Crystals that contain iodine: band gaps

This table gives band gaps for 10 crystals that contain iodine. None of these values are measured. They come from SCAN calculations carried out in VASP 6.6.1. All structures used here were first relaxed with PBEsol. No calculation was needed for the mean atomic mass, since it follows from the formula.

```
crystal            mean atomic mass (u)  band gap (eV)
KI (rock salt)                       83            4.6
SrI2 (fluorite)                     114            3.5
KNaAgI3 (Pmm2)                       92            2.8
KCuAgI3 (Pmm2)                       99            2.0
CsPbI2Br (P4/mmm)                   135            1.5
CsRbTeI6 (F-43m)                    123            1.4
InI (Cmcm)                          121            1.2
Rb2PtI6 (Fm-3m)                     125            0.6
Cs2SnI6 (Fm-3m)                     127            0.2
K2AuBiI6 (Fm-3m)                    125            0.0
```

Of all the crystals listed, KI has the largest band gap, at 4.6 eV. The smallest value belongs to K2AuBiI6, at 0.0 eV. The band gap and the mean atomic mass tend to move in opposite directions here: a larger band gap usually comes with a lower mean atomic mass. CsPbI2Br and Rb2PtI6 go against this trend. CsPbI2Br has the larger band gap of the two (1.5 eV against 0.6 eV), yet its mean atomic mass (135 u) is higher than that of Rb2PtI6 (125 u).